Table 1 gives calculated values of density and volume per atom for 12 crystals of three elements. The calculations used r2SCAN and were run in VASP 6.6.1.

```
crystal            density (g/cm³)  volume per atom (Å³)
HfGeTe4 (Cmc2_1)             6.791                31.036
Zn4Se3S (Cm)                 5.029                21.895
ZrTiSn2 (Pmn2_1)             7.222                21.642
Zn3BeSe4 (R3m)               5.056                21.392
Si5Ge7P16 (P1)               3.207                21.166
ScAlP2 (P4/mmm)              3.133                17.741
AlPO4 (I-4)                  2.186                15.438
NbAl2Ru (I-4m2)              6.765                15.214
Ca2GeO4 (Pbam)               4.327                11.884
NaSbO3 (P4/mbm)              5.564                11.504
Ta2MoC3 (P-3m1)             12.536                10.903
Hf2Si3N5 (I4/mmm)            8.302                10.226
```

Within this table, the density and the volume per atom show no evident correlation. The density follows directly from the mean atomic mass and the volume per atom. It is their quotient. A factor of 1.6605 converts u/Å³ into g/cm³. Of the crystals listed, HfGeTe4 has the largest volume per atom, at 31.036 Å³. The smallest volume per atom belongs to Hf2Si3N5, at 10.226 Å³.